The table below gives calculated work function and surface energy for 16 films that contain niobium, obtained with r2SCAN as implemented in VASP.

```
crystal        crystal structure    film  work function (eV)  surface energy (J/m²)
NbPt8(001)                I4/mmm   5.9 Å                5.27                   2.29
NbP2(100)                   C2/m  15.4 Å                3.70                   2.30
NbAlRu2(110)             Heusler   8.7 Å                4.47                   2.79
Ta4NbC4(001)                I4/m   8.9 Å                3.69                   1.92
TiNbB2(010)                 Amm2   9.8 Å                3.90                   3.68
NbAl3(100)                I4/mmm   9.6 Å                4.39                   2.18
NbW8(100)                 I4/mmm   4.8 Å                4.04                   4.50
Nb2C(100)                   Pnma  16.3 Å                3.24                   3.28
Nb8In(100)                I4/mmm   9.8 Å                3.87                   2.59
TaNb4Ru5(100)               C2/m  19.9 Å                3.95                   2.47
Nb8Sn(110)                I4/mmm  13.9 Å                4.54                   2.61
Nb8Ru(101)                I4/mmm  12.3 Å                3.62                   2.62
Nb8Au(110)                I4/mmm  20.5 Å                4.51                   2.64
Nb2CS(11-20)            P6_3/mmc   8.2 Å                4.03                   2.06
HfNbC2(11-20)              P-6m2   4.8 Å                3.61                   3.46
HfNbO4(100)              P-42_1m   7.2 Å                3.92                   1.21
```

Sorting by surface energy does not bring the values of work function into any recognisable order. Nb8Ru(101) (2.62 J/m²) and Nb8Au(110) (2.64 J/m²) are almost matched in surface energy, yet their work function differs noticeably, at 3.62 eV and 4.51 eV respectively. Of the crystals listed, HfNbO4(100) has the lowest surface energy (1.21 J/m²) and NbW8(100) the highest (4.50 J/m²).